Extinction coefficient at 193 nm, refractive index at 193 nm and reflectance at 589 nm of crystals of three elements

The extinction coefficient at 193 nm, refractive index at 193 nm and reflectance at 589 nm of 10 crystals of three elements, calculated at the SCAN level with VASP, are listed in the table. All calculations were carried out on structures previously relaxed with r2SCAN. Unlike the other quantities, the mean atomic mass is fixed by the chemical formula and requires no calculation.

```
crystal                    mean atomic mass (u)  extinction coefficient at 193 nm  refractive index at 193 nm  reflectance at 589 nm (%)
SrSiO3 (cubic perovskite)                 32.74                               0.1                         2.2                      10.06
Mn4Al5Co (P4/mmm)                         41.36                               2.4                         2.1                      48.61
SrGeO3 (cubic perovskite)                 41.65                               0.2                         2.3                      13.18
CrW3O12 (I4mm)                            49.72                               1.7                         1.1                      26.56
W3MoO12 (I4mm)                            52.47                               0.9                         1.4                      24.96
ReW3O12 (I4mm)                            58.11                               1.0                         1.2                      16.36
AgGaS2 (I4/mcm)                           60.43                               1.8                         2.2                      24.31
GaInS2 (I4/mcm)                           62.17                               1.7                         1.9                      20.35
CdSnSe (Cmme)                            103.36                               1.6                         0.6                      60.05
HgSnSe (Cmme)                            132.76                               1.6                         0.9                      55.33
```

A higher reflectance at 589 nm is generally accompanied by a lower refractive index at 193 nm, although the trend is not strict. This tendency is not followed by Mn4Al5Co and ReW3O12. Although the reflectance at 589 nm of Mn4Al5Co is higher (48.61 % against 16.36 %), its refractive index at 193 nm of 2.1 is higher than the 1.2 of ReW3O12.